Calculated data: lattice parameter a, density and lattice parameter b of 8 crystals of space group C222. Method: r2SCAN+D3(BJ)-ATM. Program: unnamed code.

```
crystal         a (Å)  density (g/cm³)   b (Å)
Si2CO6         4.8685             2.65   8.091
Ge2Se6C        6.3269             3.94  12.090
Ti3SnO8        5.3860             4.52   9.888
HfTi3O8        5.4036             5.20   9.840
ZrTiSi3Ge      4.9761             5.26   8.798
ZrTi2NbSi6Ge2  4.9071             5.46   8.687
TiSn3O8        5.5442             5.64  10.177
W2MoSi6        4.5647             8.83   7.913
```

A larger lattice parameter b mostly goes with a larger lattice parameter a in this table. An example that breaks the trend is Ti3SnO8, whose lattice parameter b of 9.888 Å is larger than the 9.840 Å of HfTi3O8, but whose lattice parameter a of 5.3860 Å is smaller than the 5.4036 Å of HfTi3O8. Lattice parameter a ranges from 4.5647 Å for W2MoSi6 to 6.3269 Å for Ge2Se6C. Split the table by whether the crystals contain silicon. The 4 that do have a mean lattice parameter a of 4.8291 Å. The others average 5.6652 Å.